The following table gives the maximum zone-centre phonon frequency without LO shift, shear modulus and effective hole mass for 16 crystals that contain oxygen. Every entry is the result of a PBEsol calculation performed with VASP.

```json
[
  {"crystal": "Cd2MoSiO7", "structure": "Cm", "max. phonon at Γ, no LO shift (cm⁻¹)": 943, "shear modulus (GPa)": 31.99, "hole mass (mₑ)": 3.3},
  {"crystal": "Mg4TiSiO8", "structure": "P3m1", "max. phonon at Γ, no LO shift (cm⁻¹)": 914, "shear modulus (GPa)": 56.81, "hole mass (mₑ)": 2.9},
  {"crystal": "BaCaC2O6", "structure": "R-3m", "max. phonon at Γ, no LO shift (cm⁻¹)": 1459, "shear modulus (GPa)": 20.65, "hole mass (mₑ)": 2.1},
  {"crystal": "GaCu2BiO4", "structure": "P-3m1", "max. phonon at Γ, no LO shift (cm⁻¹)": 690, "shear modulus (GPa)": 25.93, "hole mass (mₑ)": 1.8},
  {"crystal": "ScGaBi2O6", "structure": "R-3", "max. phonon at Γ, no LO shift (cm⁻¹)": 666, "shear modulus (GPa)": 66.13, "hole mass (mₑ)": 1.6},
  {"crystal": "ScBO3", "structure": "R-3c", "max. phonon at Γ, no LO shift (cm⁻¹)": 1216, "shear modulus (GPa)": 80.65, "hole mass (mₑ)": 1.6},
  {"crystal": "HfSi2SnO8", "structure": "Cmmm", "max. phonon at Γ, no LO shift (cm⁻¹)": 851, "shear modulus (GPa)": 132.35, "hole mass (mₑ)": 1.5},
  {"crystal": "Cd4SiGeO8", "structure": "P3m1", "max. phonon at Γ, no LO shift (cm⁻¹)": 880, "shear modulus (GPa)": 27.65, "hole mass (mₑ)": 1.4},
  {"crystal": "MgGaInO4", "structure": "Imma", "max. phonon at Γ, no LO shift (cm⁻¹)": 628, "shear modulus (GPa)": 67.14, "hole mass (mₑ)": 1.3},
  {"crystal": "GaInBi2O6", "structure": "P-6m2", "max. phonon at Γ, no LO shift (cm⁻¹)": 664, "shear modulus (GPa)": 42.91, "hole mass (mₑ)": 1.3},
  {"crystal": "Sr2TiPbO6", "structure": "P4/mmm", "max. phonon at Γ, no LO shift (cm⁻¹)": 769, "shear modulus (GPa)": 81.52, "hole mass (mₑ)": 1.2},
  {"crystal": "YScAl2O6", "structure": "P-3m1", "max. phonon at Γ, no LO shift (cm⁻¹)": 814, "shear modulus (GPa)": 94.36, "hole mass (mₑ)": 1.1},
  {"crystal": "Lu2GaInO6", "structure": "P-6m2", "max. phonon at Γ, no LO shift (cm⁻¹)": 686, "shear modulus (GPa)": 68.57, "hole mass (mₑ)": 1.1},
  {"crystal": "ScInO3", "structure": "R3m", "max. phonon at Γ, no LO shift (cm⁻¹)": 597, "shear modulus (GPa)": 57.76, "hole mass (mₑ)": 0.7},
  {"crystal": "ScNbPb2O6", "structure": "Amm2", "max. phonon at Γ, no LO shift (cm⁻¹)": 733, "shear modulus (GPa)": 49.16, "hole mass (mₑ)": 0.6},
  {"crystal": "TiPbSeO2", "structure": "P4mm", "max. phonon at Γ, no LO shift (cm⁻¹)": 446, "shear modulus (GPa)": 35.93, "hole mass (mₑ)": 0.5}
]
```

The effective hole mass ranges from 0.5 mₑ for TiPbSeO2 to 3.3 mₑ for Cd2MoSiO7. There is a tendency, though not a strict one, for the effective hole mass to increase with the maximum zone-centre phonon frequency without LO shift. A counterexample: YScAl2O6 (maximum zone-centre phonon frequency without LO shift 814 cm⁻¹, effective hole mass 1.1 mₑ) and ScGaBi2O6 (maximum zone-centre phonon frequency without LO shift 666 cm⁻¹, effective hole mass 1.6 mₑ). The maximum zone-centre phonon frequency without LO shift of YScAl2O6 is higher, yet its effective hole mass is smaller. I find another exception in ScNbPb2O6 and MgGaInO4. With a maximum zone-centre phonon frequency without LO shift of 733 cm⁻¹, ScNbPb2O6 exceeds MgGaInO4 (628 cm⁻¹), but the effective hole mass of ScNbPb2O6, 0.6 mₑ, is smaller than the 1.3 mₑ found for MgGaInO4. If I take only the 4 crystals that contain silicon, the mean effective hole mass comes to 2.3 mₑ. The remaining crystals give a mean of 1.2 mₑ.